What the table holds is the mean nearest-neighbour distance, basal-plane thermal expansion coefficient at 300 K, Poisson's ratio and elastic constant C13 of 10 crystals of space group R-3m, and every value comes from a PET-OMAD-S calculation run in UPET 0.3.1.

| crystal | mean nearest-neighbour distance (Å) | basal-plane thermal expansion coefficient at 300 K (×10⁻⁶/K) | Poisson's ratio | C13 (GPa) |
|---|---|---|---|---|
| ZrHfN2 | 2.25 | 8.90 | 0.2625 | 190.25 |
| NaInSe2 | 2.82 | 18.74 | 0.2620 | 23.66 |
| RbYS2 | 2.88 | 14.21 | 0.2453 | 25.30 |
| KYS2 | 2.84 | 14.92 | 0.2309 | 24.09 |
| LiHF2 | 1.36 | 49.97 | 0.3115 | 30.01 |
| NaScO2 | 2.20 | 11.58 | 0.2183 | 33.89 |
| GaAlN2 | 2.05 | 9.26 | 0.2389 | 96.17 |
| NaSbN2 | 2.25 | 8.98 | 0.2204 | 27.51 |
| CaSi2 | 2.62 | 5.94 | 0.2119 | 26.06 |
| YScIn2N4 | 2.32 | 9.45 | 0.2833 | 95.05 |

Most of the time, the crystal with the higher elastic constant C13 is the one with the smaller mean nearest-neighbour distance. Not every pair fits. With 190.25 GPa, ZrHfN2 has a higher elastic constant C13 than LiHF2 (30.01 GPa), and still its mean nearest-neighbour distance of 2.25 Å is larger than that of LiHF2, 1.36 Å.